Using WC as implemented in SIESTA, the electron affinity and minimum direct gap of 13 films that contain aluminium were calculated. The results are shown below. The calculations start from structures that had been relaxed beforehand with PBEsol.

| crystal | crystal structure | film | electron affinity (eV) | minimum direct gap (eV) |
|---|---|---|---|---|
| Al5As3P2(100) | I-4m2 | 5.9 Å | 5.08 | 0.4 |
| AlInO3(11-20) | R3m | 4.9 Å | 4.95 | 1.3 |
| AlGa2P2N(11-20) | P3m1 | 5.5 Å | 4.68 | 0.6 |
| AlGa4AsP4(11-20) | R3m | 7.8 Å | 4.16 | 1.5 |
| AlB2N3(100) | I-4m2 | 8.1 Å | 3.95 | 1.5 |
| Ga3AlAs4(11-20) | P3m1 | 10.0 Å | 3.85 | 1.5 |
| GaAlAs2(11-20) | P3m1 | 8.0 Å | 3.83 | 1.7 |
| AlAs(11-20) | wurtzite | 16.0 Å | 3.76 | 1.6 |
| AlGaSbAs(11-20) | P3m1 | 8.4 Å | 3.76 | 1.3 |
| Sc3Al2N5(010) | Immm | 6.6 Å | 2.94 | 0.8 |
| ScAlN2(11-20) | R-3m | 6.1 Å | 2.49 | 1.7 |
| Al2O3(0001) | R-3c | 8.7 Å | 1.76 | 5.1 |
| Y2ScAlO6(11-20) | P-6m2 | 7.0 Å | 1.75 | 3.3 |

Among these crystals, Al5As3P2(100) has the largest electron affinity, at 5.08 eV, and Y2ScAlO6(11-20) the smallest, at 1.75 eV. The minimum direct gap and the electron affinity tend to move in opposite directions: a larger minimum direct gap usually comes with a smaller electron affinity. For AlGa4AsP4(11-20) (minimum direct gap 1.5 eV, electron affinity 4.16 eV) and Sc3Al2N5(010) (minimum direct gap 0.8 eV, electron affinity 2.94 eV), the tendency fails: the larger minimum direct gap belongs to AlGa4AsP4(11-20), yet its electron affinity is larger. For the 3 crystals in the table that contain scandium, the mean electron affinity comes to 2.39 eV. The remaining crystals have a mean of 3.98 eV.